Mean nearest-neighbour distance, density of states near the Fermi level and work function for a set of films with (010) faces

For this exercise I calculated the mean nearest-neighbour distance, density of states near the Fermi level and work function of 10 films with (010) faces with rev-vdW-DF2, running CP2K 2026.2, and collected the results in the table below.

```
crystal           crystal structure                     film  mean nearest-neighbour distance (Å)  DOS within 0.2 eV of the Fermi level (states/eV per atom)  work function (eV)
Ge3Pb3S2O10(010)                  –   10 Å, S at the surface                                 2.03                                                      0.200               6.063
Hf2TaC3(010)                   Immm                    9.1 Å                                 2.21                                                      0.207               3.850
NiSi2AsP2(010)                    –  11 Å, As at the surface                                 2.29                                                      0.420               5.234
NiSi2SbP2(010)                    –  11 Å, Sb at the surface                                 2.33                                                      0.427               4.450
HfTiN2(010)                    Pmmn                    8.8 Å                                 2.11                                                      0.442               2.618
Pt2SiGe(010)                 Pmc2_1                    6.0 Å                                 2.39                                                      0.588               4.964
Ti2SiGe(010)                      –   7 Å, Ge at the surface                                 2.64                                                      0.813               4.324
WMo(010)                       Cmmm                    8.9 Å                                 2.68                                                      0.833               4.942
TaNb2VRu4(010)                    –   12 Å, V at the surface                                 2.58                                                      0.924               4.904
TiNi(010)                         –  10 Å, Ni at the surface                                 2.46                                                      1.027               4.549
```

Crystals with a higher density of states near the Fermi level mostly have a larger mean nearest-neighbour distance as well. Compare HfTiN2(010) with NiSi2AsP2(010): with density of states near the Fermi level values of 0.442 states/eV per atom and 0.420 states/eV per atom, the density of states near the Fermi level of HfTiN2(010) is higher. Its mean nearest-neighbour distance, however, is smaller, at 2.11 Å against 2.29 Å. Of all entries, WMo(010) has the largest mean nearest-neighbour distance, at 2.68 Å, and Ge3Pb3S2O10(010) the smallest, at 2.03 Å.